On the formation energy, electron–phonon coupling constant and density of crystals of space group P6_3/mmc

For 10 crystals of space group P6_3/mmc, formation energy, electron–phonon coupling constant and density were calculated with PBEsol in the unnamed plane-wave code and are tabulated below.

<table>
<tr><th>crystal</th><th>formation energy (eV/atom)</th><th>electron–phonon coupling λ</th><th>density (g/cm³)</th></tr>
<tr><td>Ni3Sn</td><td>-0.223</td><td>0.15</td><td>9.853</td></tr>
<tr><td>BaZnSi</td><td>-0.401</td><td>0.30</td><td>4.942</td></tr>
<tr><td>Zr2HfC</td><td>-0.473</td><td>0.32</td><td>8.651</td></tr>
<tr><td>Ti2GeC</td><td>-0.913</td><td>0.32</td><td>5.760</td></tr>
<tr><td>Nb2CS</td><td>-0.944</td><td>0.64</td><td>7.138</td></tr>
<tr><td>Ti3GeC2</td><td>-0.948</td><td>0.25</td><td>5.540</td></tr>
<tr><td>TiP</td><td>-1.285</td><td>0.16</td><td>4.366</td></tr>
<tr><td>Ti2GaN</td><td>-1.346</td><td>0.26</td><td>5.889</td></tr>
<tr><td>HfP</td><td>-1.373</td><td>0.21</td><td>9.930</td></tr>
<tr><td>ZrP</td><td>-1.487</td><td>0.21</td><td>5.599</td></tr>
</table>

The electron–phonon coupling constant spans from 0.15 for Ni3Sn to 0.64 for Nb2CS. Across these crystals, the electron–phonon coupling constant says little about the formation energy. Mean electron–phonon coupling constant: 0.38 for the 4 crystals that contain carbon, 0.21 for the others.